Below are 18 point defects in crystals that contain germanium with their gap between filled and empty levels and defect formation energy, each calculated with PBEsol using the unnamed plane-wave code.

```json
[
  {"crystal": "ZrHfGe2O8", "crystal structure": "I-4", "defect": "Zr-on-Ge antisite (site 1 of 2), cell of 24 atoms", "gap between filled and empty levels (eV)": 4.142, "defect formation energy (eV)": -4.6},
  {"crystal": "Ge2BiSbTe5", "crystal structure": "Cm", "defect": "Sb-on-Bi antisite, cell of 36 atoms", "gap between filled and empty levels (eV)": 0.036, "defect formation energy (eV)": 0.2},
  {"crystal": "CuAgHgGeTe4", "crystal structure": "I-4", "defect": "Ag vacancy, cell of 31 atoms", "gap between filled and empty levels (eV)": 0.000, "defect formation energy (eV)": 0.4},
  {"crystal": "Ge3As4", "crystal structure": "P31c", "defect": "Ge vacancy (site 2 of 2), cell of 27 atoms", "gap between filled and empty levels (eV)": 0.000, "defect formation energy (eV)": 0.7},
  {"crystal": "SiGe3N4O2", "crystal structure": "P1", "defect": "O interstitial, cell of 31 atoms", "gap between filled and empty levels (eV)": 3.053, "defect formation energy (eV)": 0.8},
  {"crystal": "Cu2HgGeS4", "crystal structure": "I-42m", "defect": "S vacancy, +1.5% biaxial strain in the (001) plane, cell of 31 atoms", "gap between filled and empty levels (eV)": 0.126, "defect formation energy (eV)": 1.7},
  {"crystal": "Si2GeSnO8", "crystal structure": "Imm2", "defect": "H interstitial, cell of 37 atoms", "gap between filled and empty levels (eV)": 0.000, "defect formation energy (eV)": 1.9},
  {"crystal": "Ge2TeS", "crystal structure": "Cm", "defect": "Te vacancy, −2% biaxial strain in the (100) plane, cell of 35 atoms", "gap between filled and empty levels (eV)": 0.000, "defect formation energy (eV)": 2.1},
  {"crystal": "Si2Ge", "crystal structure": "P3m1", "defect": "Si vacancy (site 6 of 8), cell of 47 atoms", "gap between filled and empty levels (eV)": 0.189, "defect formation energy (eV)": 2.6},
  {"crystal": "Ge3N4", "crystal structure": "P31c", "defect": "N vacancy (site 2 of 4), cell of 27 atoms", "gap between filled and empty levels (eV)": 0.000, "defect formation energy (eV)": 2.6},
  {"crystal": "Si3Ge4Sn", "crystal structure": "I-42m", "defect": "Ge interstitial, cell of 33 atoms", "gap between filled and empty levels (eV)": 0.000, "defect formation energy (eV)": 3.1},
  {"crystal": "GeO2", "crystal structure": "P3_221", "defect": "O vacancy, cell of 26 atoms", "gap between filled and empty levels (eV)": 3.393, "defect formation energy (eV)": 3.1},
  {"crystal": "Ge2N2O", "crystal structure": "Cmc2_1", "defect": "O vacancy, cell of 29 atoms", "gap between filled and empty levels (eV)": 2.679, "defect formation energy (eV)": 3.3},
  {"crystal": "SiGe2SnO8", "crystal structure": "P1", "defect": "O vacancy (site 7 of 8), cell of 35 atoms", "gap between filled and empty levels (eV)": 3.002, "defect formation energy (eV)": 3.4},
  {"crystal": "SiGe", "crystal structure": "Cm", "defect": "Ge vacancy (site 3 of 5), cell of 29 atoms", "gap between filled and empty levels (eV)": 0.000, "defect formation energy (eV)": 3.4},
  {"crystal": "Si2Ge3SnN8", "crystal structure": "Pm", "defect": "Ge vacancy (site 3 of 3), cell of 27 atoms", "gap between filled and empty levels (eV)": 0.000, "defect formation energy (eV)": 9.1},
  {"crystal": "ScNbGe2O8", "crystal structure": "I-4", "defect": "Ge vacancy (site 1 of 2), cell of 23 atoms", "gap between filled and empty levels (eV)": 0.051, "defect formation energy (eV)": 10.6},
  {"crystal": "ZrHfTiGeO8", "crystal structure": "I-4", "defect": "Ge vacancy, cell of 59 atoms", "gap between filled and empty levels (eV)": 0.356, "defect formation energy (eV)": 11.5}
]
```

Knowing the gap between filled and empty levels of a crystal here tells you little about its defect formation energy. The defect formation energy spans from -4.6 eV for the Zr-on-Ge antisite in ZrHfGe2O8 to 11.5 eV for the Ge vacancy in ZrHfTiGeO8.

All defects here are neutral. Their energies refer to atoms exchanged with the pure elements.